Calculated maximum atomic spin moment and density of states near the Fermi level of crystals of three elements

Calculations with AM05 in VASP 6.6.1 gave maximum atomic spin moment and density of states near the Fermi level for 9 crystals of three elements. The results are listed below. The structures used here come from a relaxation with PBE. That step came first. The mean atomic mass is not a calculated result. It follows from the formula.

```json
[
  {"crystal": "CoNi3O4 (Cmmm)", "max. spin moment of an atom (μB)": 2.459, "mean atomic mass (u)": 37.38, "DOS within 0.2 eV of the Fermi level (states/eV per atom)": 1.418},
  {"crystal": "SrRuO3 (I4/mcm)", "max. spin moment of an atom (μB)": 1.148, "mean atomic mass (u)": 47.34, "DOS within 0.2 eV of the Fermi level (states/eV per atom)": 0.591},
  {"crystal": "TiVO4 (Imm2)", "max. spin moment of an atom (μB)": 0.938, "mean atomic mass (u)": 27.13, "DOS within 0.2 eV of the Fermi level (states/eV per atom)": 0.524},
  {"crystal": "TiVO4 (Cmmm)", "max. spin moment of an atom (μB)": 0.936, "mean atomic mass (u)": 27.13, "DOS within 0.2 eV of the Fermi level (states/eV per atom)": 0.489},
  {"crystal": "NbRuO4 (Cmmm)", "max. spin moment of an atom (μB)": 0.709, "mean atomic mass (u)": 43.00, "DOS within 0.2 eV of the Fermi level (states/eV per atom)": 0.642},
  {"crystal": "TiTaO4 (Cmmm)", "max. spin moment of an atom (μB)": 0.488, "mean atomic mass (u)": 48.80, "DOS within 0.2 eV of the Fermi level (states/eV per atom)": 0.540},
  {"crystal": "NbRuO4 (I-4m2)", "max. spin moment of an atom (μB)": 0.462, "mean atomic mass (u)": 43.00, "DOS within 0.2 eV of the Fermi level (states/eV per atom)": 0.660},
  {"crystal": "PdRuGe (P4/nmm)", "max. spin moment of an atom (μB)": 0.286, "mean atomic mass (u)": 93.37, "DOS within 0.2 eV of the Fermi level (states/eV per atom)": 1.280},
  {"crystal": "NiPdRu (Fmm2)", "max. spin moment of an atom (μB)": 0.001, "mean atomic mass (u)": 88.73, "DOS within 0.2 eV of the Fermi level (states/eV per atom)": 1.746}
]
```

A higher mean atomic mass mostly goes with a smaller maximum atomic spin moment. SrRuO3 does not follow this. Its mean atomic mass is higher than that of TiVO4 (Cmmm), 47.34 u against 27.13 u. Yet its maximum atomic spin moment is larger: 1.148 μB against 0.936 μB.

5 crystals contain ruthenium. Their mean maximum atomic spin moment is 0.521 μB. For the others it is 1.205 μB. The maximum atomic spin moment is largest for CoNi3O4 (2.459 μB) and smallest for NiPdRu (0.001 μB).